# Degree of spin polarisation near the Fermi level and maximum atomic spin moment for a set of crystals of three elements

We report the degree of spin polarisation near the Fermi level and maximum atomic spin moment of 16 crystals of three elements, calculated at the revTPSS level with VASP 6.6.1. The structures used here come from relaxations with PBEsol.

\begin{tabular}{lrrr}
\hline
crystal & structure & degree of spin polarisation (\%) & max. spin moment of an atom (μB) \\
\hline
AlNi6Au & P4/mmm & 50.77 & 0.416 \\
TlCuF4 & R-3m & 76.55 & 0.424 \\
TiCu2Pd & P4/mmm & 29.00 & 0.739 \\
MgCuF4 & Cmmm & 100.00 & 0.769 \\
Co2NiCu & Cmmm & 67.78 & 1.694 \\
Pr2CuO4 & I4/mmm & 92.56 & 1.703 \\
Co2NiPd & Cmmm & 69.65 & 1.808 \\
Co2NiPd2 & R3m & 61.78 & 1.814 \\
Ti3Fe3Sn2 & P-6m2 & 2.13 & 2.063 \\
GaFe2Co & Heusler & 54.09 & 2.183 \\
Fe3Cu3Se4 & Cm & 1.56 & 2.404 \\
Fe2NiPd & P4/mmm & 49.35 & 2.787 \\
BiFeO3 & R3c & 55.93 & 2.944 \\
Mn3Ga2Co3 & P-4m2 & 2.40 & 2.987 \\
FeNi2Pd & P4/mmm & 58.26 & 3.044 \\
MnSbO3 & R3m & 100.00 & 3.663 \\
\hline
\end{tabular}

We see no systematic dependence of degree of spin polarisation near the Fermi level on maximum atomic spin moment here. Among the 3 crystals that contain oxygen, the mean degree of spin polarisation near the Fermi level is 82.83 %. For all others it is 47.95 %.